Crystals of four elements: Fermi velocity, density of states near the Fermi level, volume per atom and density

For 6 crystals of four elements, we calculated the Fermi velocity, density of states near the Fermi level, volume per atom and density with PBEsol as implemented in Quantum ESPRESSO 7.5.

| crystal | structure | mean Fermi velocity (×10⁵ m/s) | DOS within 0.2 eV of the Fermi level (states/eV per atom) | volume per atom (Å³) | density (g/cm³) |
|---|---|---|---|---|---|
| BeFeCoSi | F-43m | 3.701 | 0.57 | 9.380 | 6.722 |
| AlWMoC | P3m1 | 3.457 | 0.59 | 12.923 | 10.240 |
| NiPtIrRu | Pmmm | 2.936 | 1.62 | 13.296 | 17.081 |
| AlNiAgPt | Pmmm | 3.942 | 0.28 | 13.780 | 11.707 |
| HfTiSiC | R3m | 4.849 | 0.39 | 14.025 | 7.887 |
| ZrHfAlCu | F-43m | 2.356 | 1.61 | 17.581 | 8.506 |

Crystals with a higher Fermi velocity tend to have a lower density of states near the Fermi level. NiPtIrRu and ZrHfAlCu run against this tendency. NiPtIrRu has the higher Fermi velocity of the two (2.936 ×10⁵ m/s against 2.356 ×10⁵ m/s), yet its density of states near the Fermi level is higher (1.62 states/eV per atom against 1.61 states/eV per atom). NiPtIrRu shows the highest density of states near the Fermi level, 1.62 states/eV per atom. At the other end, AlNiAgPt has the lowest density of states near the Fermi level, 0.28 states/eV per atom.